### Density and volume per atom computed for crystals that contain hydrogen

For 7 crystals that contain hydrogen, the table gives the density and volume per atom as calculated in VASP at the PBE level. The mean atomic mass is not a calculated result. It follows directly from the formula.

```
crystal            density (g/cm³)  mean atomic mass (u)  volume per atom (Å³)
LiH3 (Im-3m)                  0.75                   2.5                   5.5
Rb2H (P4/nmm)                 1.73                  57.3                  55.1
CaH3 (P6mm)                   1.74                  10.8                  10.3
Cs3H (Pmmm)                   2.18                  99.9                  76.2
ZnCdH4 (P4/mmm)               4.60                  30.3                  10.9
Mn3H (Cu3Au type)             7.18                  41.5                   9.6
Cu8H (Fm-3m)                  8.55                  56.6                  11.0
```

Compared pair by pair, the crystal whose volume per atom is larger usually has the higher mean atomic mass too. The tendency does not hold for CaH3 and Mn3H. Although CaH3 has a larger volume per atom (10.3 Å³ against 9.6 Å³), its mean atomic mass of 10.8 u is lower than the 41.5 u of Mn3H.